The following table brings together 18 crystals that contain cadmium, with volume per atom and maximum atomic spin moment for each, as calculated with PBEsol in the program VASP 6.6.1.

```
crystal       structure  volume per atom (Å³)  max. spin moment of an atom (μB)
MnCdTe2          Pmn2_1                  32.3                              4.25
MnCd4Se5            R3m                  27.5                              4.29
MnCdSe2            P3m1                  26.4                              4.30
GdCd2       cubic Laves                  23.5                              6.91
MnCdCu2Cl6           R3                  22.0                              4.39
PrCdAg2         Heusler                  21.6                              2.06
Mn2Cd3Ni         P4/mmm                  15.8                              3.37
Zn4CdFeAu2         R-3m                  15.0                              2.41
VCdSeO2          P4/mmm                  14.6                              0.79
CdNiPd2            Pmm2                  14.6                              0.34
MnAlCdCu           P4mm                  14.3                              2.66
CdFe2Ru         Heusler                  13.9                              2.73
MgCd2CuO4           R3m                  13.7                              0.30
ZnCd2CuO4          P3m1                  13.7                              0.31
CdNi2Ru         Heusler                  13.3                              1.16
CdCu3Sn2O8         Imm2                  12.1                              0.34
CdFeC2O6            R-3                  10.4                              3.59
CdNi3O4           Pm-3m                  10.2                              1.47
```

As a rule, crystals with a larger volume per atom here also have a larger maximum atomic spin moment, though the pattern is not without exceptions. Not every crystal follows suit. Although VCdSeO2 exceeds CdFeC2O6 in volume per atom, with 14.6 Å³ against 10.4 Å³, its maximum atomic spin moment of 0.79 μB is smaller than that of CdFeC2O6, which is 3.59 μB. Another counterexample comes from MgCd2CuO4 and CdNi3O4. Although MgCd2CuO4 has a larger volume per atom (13.7 Å³ versus 10.2 Å³), its maximum atomic spin moment is smaller than that of CdNi3O4, at 0.30 μB against 1.47 μB. Of all the crystals listed, GdCd2 has the largest maximum atomic spin moment, namely 6.91 μB, and MgCd2CuO4 the smallest, namely 0.30 μB. Averaged over the 6 crystals that contain oxygen, the maximum atomic spin moment comes to 1.13 μB. The remaining crystals average 3.24 μB.